Calculations with r2SCAN+D3(BJ) in GPAW provided the maximum atomic spin moment and maximum gap near the Fermi level of 8 point defects in crystals that contain oxygen, which are summarized in the table below. These calculations start from structures that had previously been relaxed with PBEsol.

| crystal | crystal structure | defect | max. spin moment of an atom (μB) | max. gap near the Fermi level (eV) |
|---|---|---|---|---|
| SiO2 | P6_322 | O interstitial, cell of 37 atoms | 1.1 | 3.6 |
| BaO2 | I4/mmm | 25% F | 0.5 | 1.3 |
| Ga2O3 | C2/m | 25% Hg | 0.3 | 1.3 |
| LiAlO2 | R-3m | Pb-doped, −0.75% biaxial strain in the (0001) plane, cell of 28 atoms | 0.3 | 3.2 |
| MgZnCd2O4 | Pm | Cd vacancy (site 2 of 2), cell of 31 atoms | 0.2 | 1.1 |
| Li2O | antifluorite | Zn-doped, cell of 24 atoms | 0.2 | 3.8 |
| CsCuO2 | Cmcm | 25% Zn | 0.2 | 1.0 |
| Al3InO6 | R3 | Cd-doped, cell of 40 atoms | 0.1 | 3.9 |

For these crystals, knowing the maximum gap near the Fermi level says little about the maximum atomic spin moment. At the upper end of the maximum atomic spin moment column stands the O interstitial in SiO2 with 1.1 μB. At the lower end stands Cd-doped Al3InO6 with 0.1 μB.